Using VASP at the HSE06 level, we obtain the density, minimum direct gap and lattice parameter a for 9 crystals of space group P3m1 that contain nitrogen. The table below summarizes them. The mean atomic mass does not come from the calculations. It follows directly from the formula.

| crystal | density (g/cm³) | minimum direct gap (eV) | a (Å) | mean atomic mass (u) |
|---|---|---|---|---|
| ScBN2 | 3.429 | 3.423 | 3.08 | 20.9 |
| AlSiCN | 3.258 | 5.431 | 3.09 | 20.3 |
| GaSiCN | 4.800 | 4.173 | 3.11 | 31.0 |
| GaAl3N4 | 4.036 | 4.768 | 3.12 | 25.8 |
| Al5InN6 | 4.138 | 2.715 | 3.17 | 27.8 |
| ScAl3N4 | 3.332 | 4.336 | 3.20 | 22.7 |
| Al3InN4 | 4.514 | 2.671 | 3.20 | 31.5 |
| InSiCN | 5.603 | 2.724 | 3.25 | 42.2 |
| InAlN2 | 5.481 | 2.168 | 3.31 | 42.5 |

For the lattice parameter a, InAlN2 marks the upper end of the table at 3.31 Å, and ScBN2 marks the lower end at 3.08 Å. The table shows a general tendency for the lattice parameter a to rise as the mean atomic mass rises. One exception concerns GaSiCN and ScAl3N4: GaSiCN has the higher mean atomic mass, 31.0 u compared with 22.7 u, but its lattice parameter a, 3.11 Å, is smaller than the 3.20 Å of ScAl3N4. We see a steady rise in the lattice parameter a when a single element moves down its group: AlSiCN 3.09 Å, GaSiCN 3.11 Å, InSiCN 3.25 Å. The 4 crystals that contain indium have a mean lattice parameter a of 3.23 Å, the others one of 3.12 Å.